Listed are 14 films that contain arsenic together with their mean nearest-neighbour distance, work function and band gap. The numbers come from calculations with PBE, run in SIESTA 5.4.2.

| crystal | crystal structure | film | mean nearest-neighbour distance (Å) | work function (eV) | band gap (eV) |
|---|---|---|---|---|---|
| AlNi2As(100) | Pmn2_1 | 7.0 Å | 2.351 | 4.395 | 0.0 |
| NiSnAs2(11-20) | R3m | 6.0 Å | 2.386 | 4.418 | 0.0 |
| In5As3N2(110) | – | 11 Å, N at the surface | 2.403 | 4.440 | 0.0 |
| Ca3Co6Ge2As4(101) | – | 11 Å, Ge at the surface | 2.420 | 4.441 | 0.0 |
| RuAs4(010) | P2_1/c | 5.1 Å | 2.467 | 4.431 | 0.0 |
| SrNi2As2(101) | I4/mmm | 7.7 Å | 2.490 | 4.259 | 0.0 |
| BaNiCuAs2(100) | I-4m2 | 4.2 Å | 2.502 | 4.346 | 0.0 |
| TaNbAsP(100) | Imm2 | 10.2 Å | 2.512 | 4.420 | 0.0 |
| BaNi2As2(100) | I4/mmm | 8.2 Å | 2.537 | 3.516 | 0.0 |
| SrFe2BiAs(101) | – | 8 Å, Bi at the surface | 2.600 | 4.091 | 0.0 |
| SrPd2As2(100) | I4/mmm | 4.4 Å | 2.616 | 3.726 | 0.0 |
| Zr3Sb2As(001) | – | 8 Å, As at the surface | 2.830 | 3.650 | 0.0 |
| In2SbAs(11-20) | R-3m | 6.2 Å | 2.855 | 4.010 | 0.0 |
| CsRb4Ca2As3(100) | I4/mmm | 8.2 Å | 3.296 | 1.092 | 0.0 |

The mean nearest-neighbour distance mostly runs against the work function. Crystals whose work function is larger generally show a smaller mean nearest-neighbour distance. Ca3Co6Ge2As4(101) runs against this trend. Its work function is larger than that of AlNi2As(100) (4.441 eV against 4.395 eV), yet its mean nearest-neighbour distance is larger (2.420 Å against 2.351 Å). At 3.296 Å, CsRb4Ca2As3(100) tops the table in mean nearest-neighbour distance, while AlNi2As(100) sits at the bottom with 2.351 Å.